# Crystals of three elements: transverse speed of sound and heat capacity at 300 K

Below you'll find transverse speed of sound and heat capacity at 300 K of 11 crystals of three elements, as calculated with PBE in Quantum ESPRESSO 7.5.

| crystal | structure | transverse speed of sound (km/s) | isobaric heat capacity at 300 K (J/(K·mol of atoms)) |
|---|---|---|---|
| YScCu2 | Heusler | 2.35 | 25.14 |
| Sr2TeSe | P4/mmm | 2.25 | 25.07 |
| CaPbS2 | P4/mmm | 2.51 | 24.52 |
| CaMgS2 | P4/mmm | 4.10 | 24.11 |
| CsCdF3 | cubic perovskite | 2.11 | 23.93 |
| CsCaF3 | cubic perovskite | 2.58 | 23.63 |
| KZnF3 | cubic perovskite | 2.94 | 23.25 |
| Al2NiRu | Heusler | 3.51 | 22.84 |
| Al2SbP | P-4m2 | 3.27 | 22.06 |
| CaMg3O4 | Pm-3m | 5.43 | 20.73 |
| KMgH3 | cubic perovskite | 4.31 | 14.81 |

For KMgH3 the heat capacity at 300 K is 14.81 J/(K·mol of atoms), the lowest in the set, whereas YScCu2 reaches 25.14 J/(K·mol of atoms), the highest. In general, a higher heat capacity at 300 K goes with a lower transverse speed of sound in this table. Against the tendency, CaMgS2 and KZnF3 stand the other way round in transverse speed of sound: CaMgS2 has the higher heat capacity at 300 K (24.11 J/(K·mol of atoms) vs. 23.25 J/(K·mol of atoms)), but a transverse speed of sound of 4.10 km/s, which is higher than 2.94 km/s.